This table gives calculated lattice parameter b, Young's modulus and Debye temperature of 8 crystals of space group Immm that contain nitrogen. The calculations were done with SevenNet-0 in SevenNet.

```
crystal	b (Å)	Young's modulus (GPa)	elastic Debye temperature (K)
Ti4CrN5	4.22	289.07	703
Ti4NbN5	4.30	319.58	702
HfTi4N5	4.32	330.90	644
Sc4InN5	4.56	249.22	634
Zr2Ti2CrN5	4.41	270.83	615
HfTi2N3	4.37	308.79	570
Zr4NbN5	4.59	233.82	503
Gd2TiN3	4.78	209.20	436
```

Lattice parameter b and Debye temperature mostly change in opposite directions, with larger lattice parameters b going along with lower Debye temperatures. The trend does not always hold. Sc4InN5 has a larger lattice parameter b than HfTi2N3 (4.56 Å against 4.37 Å), yet its Debye temperature is higher: 634 K compared with 570 K.